## Table of maximum atomic spin moment and maximum gap near the Fermi level for point defects in crystals that contain fluorine

For 6 point defects in crystals that contain fluorine, we calculated the maximum atomic spin moment and maximum gap near the Fermi level with HSE06, running the unnamed code. Here is what came out. Before these calculations, we relaxed all structures with PBE.

```
crystal    crystal structure                                                              defect  max. spin moment of an atom (μB)  max. gap near the Fermi level (eV)
LiF                rock salt                                        Li vacancy, cell of 53 atoms                              0.11                               10.76
NaCo5O3F5                 Cm                  Co vacancy (next to 4 F and 2 O), cell of 27 atoms                              2.99                                0.72
ZrZnF6                 Fm-3m                                    F interstitial, cell of 33 atoms                              0.59                                5.94
La2SbClF2               P4mm                                         F vacancy, cell of 23 atoms                              0.05                                0.45
CdSnF6                   R-3  Bi-doped, +3% biaxial strain in the (0001) plane, cell of 32 atoms                              0.15                                2.94
CaClF               P6_3/mmc                                         F vacancy, cell of 23 atoms                              0.04                                4.99
```

The Co vacancy in NaCo5O3F5 comes out on top for maximum atomic spin moment with 2.99 μB, while the F vacancy in CaClF sits at the bottom with 0.04 μB. Put side by side, the maximum gap near the Fermi level and maximum atomic spin moment values show no clear pattern.